Calculated substitution energy and distance to the site's neighbours for point defects in crystals that contain germanium

For 10 point defects in crystals that contain germanium, the substitution energy and distance to the site's neighbours were computed at the PET-OMAD-S level with UPET. The values are given in the table.

```
crystal     crystal structure                      defect  substitution energy (eV)  mean distance to neighbours (Å)
Mg5Ge                     R32  Cd-doped, cell of 24 atoms                      -0.1                             3.09
ZnCu2GeTe4                I-4  Au-doped, cell of 40 atoms                       0.9                             2.67
Si7Ge                      Pm  Bi-doped, cell of 32 atoms                       1.4                             2.64
CaAu2Ge2               I4/mmm  Al-doped, cell of 25 atoms                      -0.4                             2.50
Ge                   P4_32_12   P-doped, cell of 24 atoms                       0.1                             2.43
Si3Ge                    P3m1  Al-doped, cell of 36 atoms                       0.5                             2.43
SiGe3                     R3m  Ga-doped, cell of 28 atoms                       0.1                             2.40
ZnCu2GeS4                 I-4  Ga-doped, cell of 32 atoms                       0.6                             2.31
Ge3N4                  P6_3/m  Te-doped, cell of 28 atoms                       4.9                             2.12
Si5Ge3C2                  R3m   B-doped, cell of 30 atoms                      -1.0                             2.11
```

Within this set of crystals, the distance to the site's neighbours showed no clear dependence on the substitution energy. Defect energies were computed for neutral defects, taking the pure elements as the reservoir for exchanged atoms.